For 12 crystals that contain caesium, the maximum atomic spin moments were calculated with PBEsol using SIESTA, and the results are gathered in the following table. Before these calculations were carried out, the crystal structures had been relaxed with a different method, PBE. The column of mean atomic masses stands apart from the rest, as these values follow from the formula rather than from the calculations.

| crystal | structure | max. spin moment of an atom (μB) | mean atomic mass (u) |
|---|---|---|---|
| Cs2MnS2 | Ibam | 4.3 | 77.0 |
| Cs2NiAuF6 | Fm-3m | 1.1 | 63.5 |
| Cs2MnCoI6 | P-3m1 | 4.5 | 114.1 |
| CsCrP2Se7 | C2 | 2.9 | 72.7 |
| Cs2NaMoF6 | Fm-3m | 2.5 | 49.9 |
| Cs2MnPtI6 | P-3m1 | 4.5 | 127.7 |
| Cs2MnAuCl6 | P-3m1 | 4.2 | 73.0 |
| CsMn2P2 | I4/mmm | 1.8 | 60.9 |
| Cs2MnCuI6 | P-3m1 | 4.3 | 114.6 |
| Cs2MnNiI6 | P-3m1 | 4.5 | 114.1 |
| CsCuCl3 | P6_3/mmc | 0.5 | 60.6 |
| Cs6CdNiO2 | P-6m2 | 1.1 | 100.1 |

Taken as a group, the 7 crystals that contain manganese show a mean maximum atomic spin moment of 4.0 μB, compared with 1.6 μB for the others. There is a general tendency for the mean atomic mass to increase along with the maximum atomic spin moment: a larger maximum atomic spin moment usually goes together with a higher mean atomic mass. CsCrP2Se7 runs against this tendency: its maximum atomic spin moment of 2.9 μB is larger than that of Cs6CdNiO2 (1.1 μB), yet its mean atomic mass, 72.7 u, is lower than the 100.1 u found for Cs6CdNiO2. Likewise, Cs2NaMoF6 has a larger maximum atomic spin moment than Cs2NiAuF6, with 2.5 μB as opposed to 1.1 μB, but its mean atomic mass is lower: 49.9 u for Cs2NaMoF6 and 63.5 u for Cs2NiAuF6. It should be kept in mind that such calculations do not establish whether every one of these crystals can be synthesised, and some are known only as hypothetical structures.